Maximum gap near the Fermi level and maximum atomic spin moment of point defects in crystals that contain oxygen

Here are 8 point defects in crystals that contain oxygen. The columns show maximum gap near the Fermi level and maximum atomic spin moment. These are calculated values. The method is DSH, and the program is the unnamed code. The crystal structures were relaxed beforehand with HSE06.

| crystal | crystal structure | defect | max. gap near the Fermi level (eV) | max. spin moment of an atom (μB) |
|---|---|---|---|---|
| Ta2O5 | C2/c | Na-doped, cell of 28 atoms | 3.78 | 1.39 |
| Si2N2O | Cmc2_1 | Ir-doped, cell of 60 atoms | 4.14 | 0.49 |
| Ca2VO3 | C2/m | Zr-doped, cell of 48 atoms | 1.77 | 2.47 |
| HfO2 | P4_2/nmc | Bi-doped, cell of 48 atoms | 3.65 | 0.17 |
| PbTiO3 | P4mm | Si-doped, cell of 30 atoms | 1.32 | 0.56 |
| Ti4Bi2O11 | C2/m | P-doped, cell of 34 atoms | 1.79 | 0.31 |
| CaTiO3 | Pnma | P-doped, cell of 40 atoms | 1.95 | 0.45 |
| ZrSiO4 | I4_1/a | As-doped, cell of 24 atoms | 2.50 | 0.34 |

Sort the crystals by maximum gap near the Fermi level. The maximum atomic spin moment then shows no clear order. A similar maximum gap near the Fermi level does not mean a similar maximum atomic spin moment. Zr-doped Ca2VO3 has 1.77 eV and P-doped Ti4Bi2O11 has 1.79 eV. Yet their maximum atomic spin moment values are 2.47 μB and 0.31 μB. Among these crystals, Zr-doped Ca2VO3 has the largest maximum atomic spin moment. Bi-doped HfO2 has the smallest one.